Survey of density and lattice parameter a across crystals with the antifluorite structure that contain copper

Listed below are 8 crystals with the antifluorite structure that contain copper together with their density and lattice parameter a, each obtained from a PBEsol calculation in VASP 6.6.1.

| crystal | density (g/cm³) | a (Å) |
|---|---|---|
| Mg2Cu | 3.100 | 6.22 |
| Al2Cu | 4.150 | 5.73 |
| Cu2S | 6.432 | 5.48 |
| Ga2Cu | 7.117 | 5.74 |
| Cu2Ge | 7.554 | 5.60 |
| In2Cu | 7.929 | 6.26 |
| Cu2Ru | 8.398 | 5.65 |
| Cu2Pt | 11.483 | 5.71 |

In this table the lattice parameter a and the density vary without any obvious connection to one another. The density increases steadily through the series Al2Cu 4.150 g/cm³, Ga2Cu 7.117 g/cm³, In2Cu 7.929 g/cm³, which differs only in one element taken from successive rows of the same group. The density ranges from 3.100 g/cm³ for Mg2Cu up to 11.483 g/cm³ for Cu2Pt. A near match in lattice parameter a, 5.74 Å for Ga2Cu and 5.71 Å for Cu2Pt, does not carry over to the density, which is 7.117 g/cm³ and 11.483 g/cm³ respectively.